The following table holds the mean nearest-neighbour distance and density of 8 crystals of space group Pm-3m that contain nitrogen. Each value was obtained from an r2SCAN calculation in GPAW.

```
crystal  mean nearest-neighbour distance (Å)  density (g/cm³)
Hf4CN3                                2.2793            13.46
Hf3TiN4                               2.2370            11.86
Ga3AlN4                               2.0961             6.59
Y3InN4                                2.4219             6.39
Al3InN4                               2.1275             5.43
Sc3InN                                2.4126             4.95
Al4As3N                               2.5211             4.49
ScAl3N4                               2.0969             4.10
```

Within this set, knowing the mean nearest-neighbour distance of a crystal says little about its density. The mean nearest-neighbour distance ranges from 2.0961 Å for Ga3AlN4 to 2.5211 Å for Al4As3N.